# Electron affinity, mean nearest-neighbour distance, surface energy and band gap for a set of films with (11-20) faces

Each row of the table below is one of 16 films with (11-20) faces. The columns give the electron affinity, mean nearest-neighbour distance, surface energy and band gap, which we calculated with r2SCAN in the unnamed code.

```json
[
  {"crystal": "LiTaO3(11-20)", "crystal structure": "R3c", "film": "10.3 Å", "electron affinity (eV)": 3.097, "mean nearest-neighbour distance (Å)": 1.89, "surface energy (J/m²)": 1.414, "band gap (eV)": 4.0},
  {"crystal": "NaTaO3(11-20)", "crystal structure": "R3c", "film": "11.0 Å", "electron affinity (eV)": 3.301, "mean nearest-neighbour distance (Å)": 1.98, "surface energy (J/m²)": 1.243, "band gap (eV)": 3.6},
  {"crystal": "LaYO3(11-20)", "crystal structure": "P-3m1", "film": "7.5 Å", "electron affinity (eV)": 1.026, "mean nearest-neighbour distance (Å)": 2.24, "surface energy (J/m²)": 1.172, "band gap (eV)": 3.3},
  {"crystal": "MgZn4S5(11-20)", "crystal structure": "R3m", "film": "7.8 Å", "electron affinity (eV)": 3.157, "mean nearest-neighbour distance (Å)": 2.29, "surface energy (J/m²)": 0.531, "band gap (eV)": 3.2},
  {"crystal": "ZnSe(11-20)", "crystal structure": "wurtzite", "film": "6.0 Å", "electron affinity (eV)": 3.370, "mean nearest-neighbour distance (Å)": 2.40, "surface energy (J/m²)": 0.405, "band gap (eV)": 2.8},
  {"crystal": "LiSbO3(11-20)", "crystal structure": "R-3", "film": "7.8 Å", "electron affinity (eV)": 4.892, "mean nearest-neighbour distance (Å)": 1.95, "surface energy (J/m²)": 1.430, "band gap (eV)": 2.7},
  {"crystal": "MgZnSe2(11-20)", "crystal structure": "R3m", "film": "16.6 Å", "electron affinity (eV)": 3.593, "mean nearest-neighbour distance (Å)": 2.46, "surface energy (J/m²)": 0.459, "band gap (eV)": 2.6},
  {"crystal": "MgZn3O4(11-20)", "crystal structure": "R3m", "film": "6.4 Å", "electron affinity (eV)": 3.744, "mean nearest-neighbour distance (Å)": 1.90, "surface energy (J/m²)": 1.231, "band gap (eV)": 2.1},
  {"crystal": "ScInN2(11-20)", "crystal structure": "P3m1", "film": "3.6 Å", "electron affinity (eV)": 2.768, "mean nearest-neighbour distance (Å)": 2.02, "surface energy (J/m²)": 1.477, "band gap (eV)": 1.8},
  {"crystal": "Zn3Hg2S5(11-20)", "crystal structure": "R3m", "film": "7.8 Å", "electron affinity (eV)": 4.246, "mean nearest-neighbour distance (Å)": 2.34, "surface energy (J/m²)": 0.307, "band gap (eV)": 1.8},
  {"crystal": "ZnCdO2(11-20)", "crystal structure": "P3m1", "film": "6.7 Å", "electron affinity (eV)": 4.643, "mean nearest-neighbour distance (Å)": 1.96, "surface energy (J/m²)": 0.843, "band gap (eV)": 1.2},
  {"crystal": "SnPb3O6(11-20)", "crystal structure": "R-3", "film": "11.9 Å", "electron affinity (eV)": 4.289, "mean nearest-neighbour distance (Å)": 2.11, "surface energy (J/m²)": 0.819, "band gap (eV)": 1.2},
  {"crystal": "Al2InN3(11-20)", "crystal structure": "P3m1", "film": "4.9 Å", "electron affinity (eV)": 4.004, "mean nearest-neighbour distance (Å)": 1.87, "surface energy (J/m²)": 1.927, "band gap (eV)": 1.1},
  {"crystal": "AlInP2(11-20)", "crystal structure": "R3m", "film": "6.0 Å", "electron affinity (eV)": 4.737, "mean nearest-neighbour distance (Å)": 2.41, "surface energy (J/m²)": 0.869, "band gap (eV)": 0.9},
  {"crystal": "Y2ZnNiO6(11-20)", "crystal structure": "R-3", "film": "10.9 Å", "electron affinity (eV)": 5.706, "mean nearest-neighbour distance (Å)": 1.94, "surface energy (J/m²)": 1.325, "band gap (eV)": 0.8},
  {"crystal": "GaInSbAs(11-20)", "crystal structure": "R3m", "film": "6.6 Å", "electron affinity (eV)": 4.623, "mean nearest-neighbour distance (Å)": 2.57, "surface energy (J/m²)": 0.445, "band gap (eV)": 0.4}
]
```

Next we compared the electron affinity with the band gap. Crystals with a larger electron affinity mostly had a smaller band gap, though not in every case. The trend did not hold for every pair. LiSbO3(11-20) had the larger electron affinity (4.892 eV against 4.004 eV), yet its band gap (2.7 eV) was larger than that of Al2InN3(11-20) (1.1 eV). The largest band gap in the table belonged to LiTaO3(11-20), with 4.0 eV, and the smallest to GaInSbAs(11-20), with 0.4 eV.